**Formation energy, density and minimum optical phonon frequency of crystals of space group P2/m**

All values in this table were calculated with MACE-MPA-0, using MACE 0.3.16. It covers the formation energy, density and minimum optical phonon frequency of 7 crystals of space group P2/m.

| crystal | formation energy (eV/atom) | density (g/cm³) | min. optical phonon at Γ (cm⁻¹) |
|---|---|---|---|
| RhIr3O8 | -0.945 | 10.1 | 99 |
| Al2CuPt | -0.491 | 9.1 | 77 |
| MgZnPb6Se8 | -0.602 | 7.4 | -44 |
| Y6ScGaN8 | -1.483 | 5.7 | -100 |
| TiTa2NbN4 | -1.167 | 11.0 | -115 |
| Y6ScAlN8 | -1.588 | 5.5 | -139 |
| Y6ScBN8 | -1.209 | 5.4 | -716 |

As a rule, where the formation energy was higher, the minimum optical phonon frequency was higher too. The trend did not hold for Al2CuPt compared with RhIr3O8. Although Al2CuPt had the higher formation energy (-0.491 eV/atom versus -0.945 eV/atom), its minimum optical phonon frequency (77 cm⁻¹) was lower than that of RhIr3O8 (99 cm⁻¹). The mean minimum optical phonon frequency was -318 cm⁻¹ among the 3 crystals that contain yttrium and 4 cm⁻¹ among the rest. In the series Y6ScBN8 -716 cm⁻¹, Y6ScAlN8 -139 cm⁻¹, Y6ScGaN8 -100 cm⁻¹, where one element moved down a group, the minimum optical phonon frequency rose at each step. Where the table listed a negative phonon frequency, this stood for an imaginary frequency. The structure in question was therefore not stable as given.